## Crystals that contain hafnium: mean nearest-neighbour distance, formation energy, density and shear modulus

For 13 crystals that contain hafnium, we calculated the mean nearest-neighbour distance, formation energy, density and shear modulus with PET-OMat-S as implemented in UPET.

```
crystal      structure  mean nearest-neighbour distance (Å)  formation energy (eV/atom)  density (g/cm³)  shear modulus (GPa)
Hf2NbVN4            Cm                                2.137                     -1.4312             10.5               128.16
Zr7HfC6N2         C2/m                                2.320                     -1.1952              7.5               162.11
Zr2HfTiN4         P2/m                                2.219                     -1.7773              8.4               135.54
HfZnCd            Imma                                2.845                     -0.0123             10.4                49.80
Hf3V2N5           Immm                                2.161                     -1.4741             11.0               124.27
Hf3ZnGa3Co2        P-6                                2.559                     -0.4937             10.8                63.53
Hf2CoRu3Si4       C222                                2.447                     -0.7052              9.2                78.53
HfTa2Si6          C222                                2.596                     -0.4530              8.6               114.07
HfTiV2C2N2      P4/mmm                                2.078                     -0.9658              7.8               178.09
Zr3Hf3C2N2          R3                                2.266                     -1.0985              9.7               102.57
ZrHfTiAlN         Amm2                                2.312                     -0.9923              7.4                85.45
HfSiGe4N8         C2/m                                1.936                     -0.3310              6.8               143.61
Zr2HfN3           Immm                                2.267                     -1.8191              9.3               131.02
```

Crystals with a higher shear modulus tend to have a smaller mean nearest-neighbour distance. The tendency does not hold for Zr7HfC6N2 and Hf3V2N5. Although Zr7HfC6N2 has a higher shear modulus, 162.11 GPa compared with 124.27 GPa, its mean nearest-neighbour distance of 2.320 Å is larger than the 2.161 Å of Hf3V2N5.